Crystals that contain selenium and their calculated mean nearest-neighbour distance and maximum atomic spin moment

For 16 crystals that contain selenium we calculated the mean nearest-neighbour distance and maximum atomic spin moment with LDA, using VASP 6.6.1, and the results are collected in the table below.

\begin{tabular}{lrr}
\hline
crystal & mean nearest-neighbour distance (Å) & max. spin moment of an atom (μB) \\
\hline
ReMoSe2S2 (P-6m2) & 2.44 & 0.00 \\
Re2TeSe3 (P3m1) & 2.53 & 0.00 \\
ReWSeS3 (P3m1) & 2.41 & 0.00 \\
NbReSe3S (P3m1) & 2.50 & 0.00 \\
ReMoSeS3 (P3m1) & 2.40 & 0.18 \\
VWTe2Se2 (P3m1) & 2.55 & 0.59 \\
MnSe2 (Pa-3) & 2.38 & 1.09 \\
CoCu2SnSe4 (Fmm2) & 2.33 & 1.26 \\
MgMn2Se4 (spinel) & 2.44 & 2.10 \\
MnPdSeO (Cm) & 2.05 & 2.62 \\
ZnCr4CuSe8 (F-43m) & 2.39 & 2.75 \\
CrCuSe2 (R3m) & 2.36 & 2.77 \\
MnCdTeSe (R-3m) & 2.65 & 3.50 \\
MnSe (I-4m2) & 2.41 & 3.72 \\
MnZnTeSe (R-3m) & 2.60 & 3.77 \\
MnBeSeS (Pmm2) & 2.20 & 4.03 \\
\hline
\end{tabular}

ReMoSeS3 and MnSe differ little in mean nearest-neighbour distance, at 2.40 Å and 2.41 Å, but clearly in maximum atomic spin moment, at 0.18 μB and 3.72 μB. Across this set, knowing the mean nearest-neighbour distance of a crystal says little about its maximum atomic spin moment. Averaged over the 5 crystals that contain rhenium, the maximum atomic spin moment is 0.04 μB, whereas the remaining crystals average 2.56 μB.